For 11 films with (100) faces that contain nitrogen we calculated the ionisation energy and surface energy with PBE in VASP. The values are set out in the following table.

| crystal | crystal structure | film | ionisation energy (eV) | surface energy (J/m²) |
|---|---|---|---|---|
| Y2Sc3N5(100) | C2/m | 19.1 Å | 3.1 | 2.8 |
| Mg2SiSnN4(100) | I-4 | 9.5 Å | 5.3 | 2.8 |
| Al2BN3(100) | Cmc2_1 | 4.5 Å | 4.5 | 2.7 |
| YSc5N6(100) | C2/m | 9.7 Å | 3.4 | 2.6 |
| GaAlN2(100) | Pca2_1 | 11.0 Å | 5.6 | 1.8 |
| Sc4InN5(100) | I4/m | 14.4 Å | 3.9 | 1.5 |
| AlIn2N3(100) | Cmc2_1 | 15.4 Å | 5.2 | 1.4 |
| GaInN2(100) | Pmn2_1 | 8.5 Å | 5.4 | 1.2 |
| Sc5GaN6(100) | C2/m | 20.3 Å | 3.5 | 1.1 |
| Al2GaP2N(100) | I-4m2 | 5.5 Å | 4.9 | 0.9 |
| AlIn2As2N(100) | Imm2 | 5.8 Å | 4.7 | 0.5 |

Comparing surface energy with ionisation energy across the table shows no obvious pattern. Splitting the table, the 4 crystals that contain indium give a mean surface energy of 1.1 J/m² and the others 2.1 J/m².